Values of volume per atom, minimum optical phonon frequency and shear modulus for 13 crystals of three elements. They were calculated in MACE with MACE-MPA-0.

| crystal | volume per atom (Å³) | min. optical phonon at Γ (cm⁻¹) | shear modulus (GPa) |
|---|---|---|---|
| Sc3HfN4 (Pm-3m) | 11.4 | 161.06 | 176 |
| W5Si6Ge4 (Cm) | 14.2 | 100.43 | 169 |
| Co2Ni3Cu (C2/m) | 11.1 | 154.42 | 96 |
| PtIrSi2 (P2_1/m) | 14.9 | 54.13 | 91 |
| Co4NiSi10 (R-3m) | 13.0 | 69.14 | 69 |
| Ru2SiPb (P2_1) | 16.6 | 79.10 | 54 |
| Al3CoCu3 (Imm2) | 12.8 | 87.14 | 44 |
| ScInN2 (Pmn2_1) | 15.4 | 93.69 | 43 |
| SnPb3C4 (P3m1) | 18.3 | 42.58 | 42 |
| CoNiSn4 (P4/mmm) | 20.2 | 65.05 | 33 |
| CoCuO4 (Cmmm) | 9.5 | 67.79 | 32 |
| PrPd2Sb2 (I4/mmm) | 23.0 | 26.44 | 22 |
| CuAu5Sn6 (P-3m1) | 23.1 | 24.33 | 16 |

A higher minimum optical phonon frequency mostly goes with a higher shear modulus in this table. Compare ScInN2 with PtIrSi2. ScInN2 has the higher minimum optical phonon frequency (93.69 cm⁻¹ against 54.13 cm⁻¹), but its shear modulus is lower (43 GPa against 91 GPa). The mean minimum optical phonon frequency is 43.99 cm⁻¹ over the 3 crystals that contain tin. Over the others it is 89.33 cm⁻¹.